Electron affinity, ionisation energy and mean nearest-neighbour distance of films with (11-20) faces that contain sulfur

The electron affinity, ionisation energy and mean nearest-neighbour distance given here for 6 films with (11-20) faces that contain sulfur were obtained by calculation, with WC as the method and SIESTA 5.4.2 as the code.

```
crystal            crystal structure   film  electron affinity (eV)  ionisation energy (eV)  mean nearest-neighbour distance (Å)
CdZnS2(11-20)                    R3m  4.0 Å                    3.33                    6.02                                2.321
Mg2Zn2SeS3(11-20)               P3m1  9.8 Å                    3.26                    5.92                                2.367
Zn2TeS(11-20)                    R3m  8.1 Å                    3.55                    5.54                                2.390
SnPbTeS(11-20)                   R3m  4.3 Å                    3.39                    4.66                                2.752
Ge4SnTe4S(11-20)                 R3m  4.2 Å                    3.88                    4.64                                2.708
SnPbSeS(11-20)                   R3m  8.4 Å                    3.49                    4.48                                2.732
```

Looking at the mean nearest-neighbour distance column, SnPbTeS(11-20) stands at the top with 2.752 Å, whereas CdZnS2(11-20), at 2.321 Å, has the smallest mean nearest-neighbour distance of the table. Across the table, crystals with a higher ionisation energy mostly have a smaller mean nearest-neighbour distance, although the link is not strict. One exception is SnPbTeS(11-20) compared with Ge4SnTe4S(11-20). Although the ionisation energy of SnPbTeS(11-20) is higher, at 4.66 eV against 4.64 eV, its mean nearest-neighbour distance of 2.752 Å is larger than the 2.708 Å of Ge4SnTe4S(11-20).